### Calculated electron affinity, minimum direct gap, surface energy and mean nearest-neighbour distance for films with (11-20) faces

Each row of the table is one of 10 films with (11-20) faces, and the columns give the electron affinity, minimum direct gap, surface energy and mean nearest-neighbour distance. These numbers were not measured but calculated, with PBEsol in the unnamed plane-wave code.

| crystal | crystal structure | film | electron affinity (eV) | minimum direct gap (eV) | surface energy (J/m²) | mean nearest-neighbour distance (Å) |
|---|---|---|---|---|---|---|
| YAlO3(11-20) | R-3c | 10.5 Å | 2.454 | 4.1 | 1.4 | 1.9323 |
| Ga3SbAsP(11-20) | P3m1 | 8.1 Å | 4.072 | 1.2 | 0.6 | 2.4231 |
| ZnCdO2(11-20) | P3m1 | 13.5 Å | 5.185 | 0.5 | 0.7 | 1.9887 |
| GaInAs2(11-20) | P3m1 | 10.4 Å | 4.090 | 1.0 | 0.5 | 2.5006 |
| Li2NbBiO6(11-20) | R-3 | 10.4 Å | 6.145 | 1.1 | 1.0 | 1.9455 |
| GaSb(11-20) | wurtzite | 4.3 Å | 3.849 | 1.3 | 0.4 | 2.5955 |
| AlAgS2(11-20) | P3m1 | 5.2 Å | 4.647 | 1.1 | 0.7 | 2.3293 |
| Al2TeC(11-20) | R3m | 12.7 Å | 4.116 | 0.5 | 0.4 | 2.1061 |
| MgHgTe2(11-20) | R3m | 4.6 Å | 3.502 | 1.9 | 0.2 | 2.7271 |
| AlGaAsN(11-20) | P3m1 | 5.3 Å | 4.201 | 1.2 | 0.5 | 2.0149 |

In this table, a larger minimum direct gap mostly comes with a smaller electron affinity. We should read this as a tendency, since not every pair of crystals follows it. We can see an exception when we compare Li2NbBiO6(11-20) with Al2TeC(11-20). Li2NbBiO6(11-20) has the larger minimum direct gap (1.1 eV against 0.5 eV), and yet its electron affinity of 6.145 eV is larger than the 4.116 eV of Al2TeC(11-20). We find another exception in AlGaAsN(11-20) and GaInAs2(11-20). Although the minimum direct gap is larger for AlGaAsN(11-20) (1.2 eV) than for GaInAs2(11-20) (1.0 eV), the electron affinity of AlGaAsN(11-20), 4.201 eV, is larger than that of GaInAs2(11-20), which is 4.090 eV.